**The formation energy and lattice parameter a of crystals of space group R32 that contain bismuth**

The table below lists the formation energy and lattice parameter a of 7 crystals of space group R32 that contain bismuth. All values were calculated with SevenNet-0 in SevenNet.

```
crystal    formation energy (eV/atom)  a (Å)
LaAl2BiO6                     -2.7142   5.41
Li2NbBiO6                     -1.8410   5.34
GaBiO3                        -1.4150   5.61
InBiO3                        -1.3794   5.86
Ti3Nb3Bi2                     -0.0639   7.58
Zr3Mn3Bi2                      0.0714   7.91
Zr3Mo3Bi2                      0.1115   7.60
```

In this table, a higher formation energy mostly goes along with a larger lattice parameter a. This does not hold for Li2NbBiO6 and LaAl2BiO6. Although Li2NbBiO6 has the higher formation energy of the two (-1.8410 eV/atom against -2.7142 eV/atom), its lattice parameter a is smaller, at 5.34 Å against 5.41 Å.

The 4 crystals that contain oxygen have a mean lattice parameter a of 5.55 Å, against 7.70 Å for the rest. The two ends of the lattice parameter a column are Zr3Mn3Bi2, whose value of 7.91 Å is the largest, and Li2NbBiO6, whose value of 5.34 Å is the smallest.